**Computed values of energy above the bulk and mean nearest-neighbour distance for sheets that contain platinum**

The table lists the energy above the bulk and mean nearest-neighbour distance of 8 sheets that contain platinum, as calculated with PET-OMat-S+D3(BJ) in UPET.

```
crystal             form  energy above the bulk (J/m²)  mean nearest-neighbour distance (Å)
Pt2Sn2SeS7  single layer                          0.37                                 2.46
PtSn2Se4S2      2 layers                          0.44                                 2.55
HfPtS4      single layer                          0.45                                 2.44
PtO2            4 layers                          0.50                                 2.04
TiPtSnSe6       2 layers                          0.50                                 2.55
PtSnSe2S2       3 layers                          0.51                                 2.48
PtS2            4 layers                          0.64                                 2.39
Pt3Se5S         2 layers                          0.72                                 2.47
```

No systematic connection is found between the mean nearest-neighbour distance and the energy above the bulk of the crystals listed. For the 4 crystals that contain tin, the energy above the bulk averages 0.46 J/m², whereas the remaining crystals average 0.58 J/m².